## Films with (110) faces: electron affinity and surface energy

The table covers 15 films with (110) faces. Each row gives electron affinity and surface energy as calculated with PBEsol, using CP2K 2026.2.

\begin{tabular}{lrrrr}
\hline
crystal & crystal structure & film & electron affinity (eV) & surface energy (J/m²) \\
\hline
YAsO4(110) & I4\_1/amd & 5.0 Å & 4.32 & 0.859 \\
SrF2(110) & fluorite & 16.3 Å & 0.67 & 0.617 \\
Na2PtH6(110) & Fm-3m & 5.1 Å & 1.86 & 0.330 \\
Li3ICl2(110) & I4/mmm & 13.7 Å & 1.70 & 0.059 \\
TiNiSi(110) & half-Heusler & 7.8 Å & 4.03 & 2.669 \\
PbS(110) & rock salt & 8.5 Å & 3.30 & 0.400 \\
TiO2(110) & I4\_1/amd & 5.3 Å & 4.44 & 1.081 \\
Sr2InPO6(110) & Fm-3m & 10.9 Å & 5.34 & 1.651 \\
CsRbCl2(110) & P4/mmm & 13.5 Å & 1.17 & 0.096 \\
NbNO(110) & I4\_1md & 7.0 Å & 4.69 & 1.470 \\
Ta2O5(110) & Cmmm & 3.7 Å & 3.97 & 0.677 \\
CdGeAs2(110) & I-42d & 4.2 Å & 4.23 & 0.478 \\
GeS2(110) & I-42d & 7.9 Å & 4.38 & 0.616 \\
SiGeO4(110) & I4\_1md & 8.6 Å & 5.67 & 1.114 \\
Y2ScInN4(110) & P4mm & 7.1 Å & 2.54 & 1.009 \\
\hline
\end{tabular}

The electron affinity and the surface energy mostly go together. A larger electron affinity usually comes with a higher surface energy. Against this tendency, TiO2(110) has a larger electron affinity than TiNiSi(110) (4.44 eV against 4.03 eV) and yet a lower surface energy (1.081 J/m² against 2.669 J/m²). Averaged over the crystals that contain oxygen, 6 in all, the electron affinity is 4.74 eV. For the rest it is 2.65 eV.